# Elastic constant C11 and bulk modulus for a set of crystals of two elements

Here you will find 8 crystals of two elements, each with its elastic constant C11 and bulk modulus. None of these values are measured. They come from PET-OMat-S calculations run in UPET.

| crystal | structure | C11 (GPa) | bulk modulus (GPa) |
|---|---|---|---|
| Be12Co | I4/mmm | 306.3 | 122 |
| AgPt | NiAs type | 273.4 | 158 |
| Nb3Si | Pm-3n | 235.8 | 173 |
| AlFe | CsCl type | 213.7 | 166 |
| Ga4Fe | Im-3m | 142.2 | 88 |
| SiGe9 | I-4m2 | 123.8 | 58 |
| ZnS | P6_3mc | 119.1 | 70 |
| BaSi2 | P-3m1 | 93.9 | 49 |

Across the table, a higher bulk modulus tends to go with a higher elastic constant C11. Nb3Si and Be12Co go against this tendency. Nb3Si has the higher bulk modulus of the two (173 GPa against 122 GPa), yet its elastic constant C11 (235.8 GPa) is lower than that of Be12Co (306.3 GPa).